## Crystals that contain iodine: band gaps

This table gives band gaps for 12 crystals that contain iodine. They were computed in PySCF 2.15.1 at the LDA level. Geometries were taken from a prior relaxation with PBEsol. The column of mean atomic mass is derived from the formula alone and involves no calculation.

```
crystal                    mean atomic mass (u)  band gap (eV)
La6In8ICl (I4/m)                         119.65           0.00
RbGeI3 (cubic perovskite)                107.76           0.21
CsGeI3 (cubic perovskite)                117.25           0.28
TlAgI2 (I4/mcm)                          141.51           1.11
CsPbIBr2 (P4/mmm)                        125.36           1.18
CsRbICl (P4mm)                            95.18           3.38
BaI2 (Pnma)                              130.38           3.45
NaI (rock salt)                           74.95           3.46
RbI (rock salt)                          106.18           3.58
CsI (CsCl type)                          129.91           3.68
CsI (rock salt)                          129.91           3.69
KI (rock salt)                            83.00           3.70
```

No clear connection between the band gap and the mean atomic mass appears in these data. Although their band gaps are close (3.45 eV for BaI2, 3.46 eV for NaI), the mean atomic mass of BaI2 is 130.38 u and that of NaI is 74.95 u.